**Calculated band gaps for crystals that contain yttrium**

Let's look at 8 crystals that contain yttrium. We use VASP with B3LYP to calculate their band gaps, and the table sums them up. The geometry comes from another method: we relax each crystal structure with PBEsol before computing anything else. The formula alone fixes the mean atomic mass, so that column needs no calculation.

```
crystal,structure,band gap (eV),mean atomic mass (u)
YH3O3,P6_3/m,6.075,20.0
La2LuYO6,P3m1,5.454,63.8
La2YScO6,Amm2,5.261,50.8
YVO4,I4_1/a,4.552,34.0
YSc2Ga3N6,Cm,2.996,39.3
YScGaN3,P3m1,2.323,40.9
YInN2,Cmmm,2.145,57.9
Y2Sc3GaN6,P3m1,1.704,38.9
```

If we scan the band gap column, YH3O3 comes out on top and Y2Sc3GaN6 ends up at the bottom. We find no clear link between band gap and mean atomic mass across this table.